# Crystals that contain selenium, calculated minimum direct gap and effective electron mass

We calculated the minimum direct gap and effective electron mass of 8 crystals that contain selenium with PBEsol+D3(BJ), using GPAW. The results are collected in the table. We did not relax the structures again. They had been relaxed earlier with r2SCAN+D3(BJ).

```
crystal           minimum direct gap (eV)  electron mass (mₑ)
Bi2Se3 (R-3m)                        0.30                0.12
SiSe2 (Ibam)                         1.88                0.68
GeSn2Se5S (Cm)                       0.52                0.34
In4Se3S (P3m1)                       0.42                0.09
AlSe (C2/m)                          1.96                0.42
Ga3In5Se8 (P3m1)                     0.40                0.09
Al2TeSe (P-6m2)                      1.09                0.52
Ga4TeSeS2 (Cm)                       0.93                0.17
```

On the whole, the minimum direct gap tended to be larger where the effective electron mass was larger. Bi2Se3 and In4Se3S went against the tendency. The effective electron mass was larger for Bi2Se3 (0.12 mₑ) than for In4Se3S (0.09 mₑ), while the minimum direct gap of Bi2Se3 (0.30 eV) was smaller than that of In4Se3S (0.42 eV).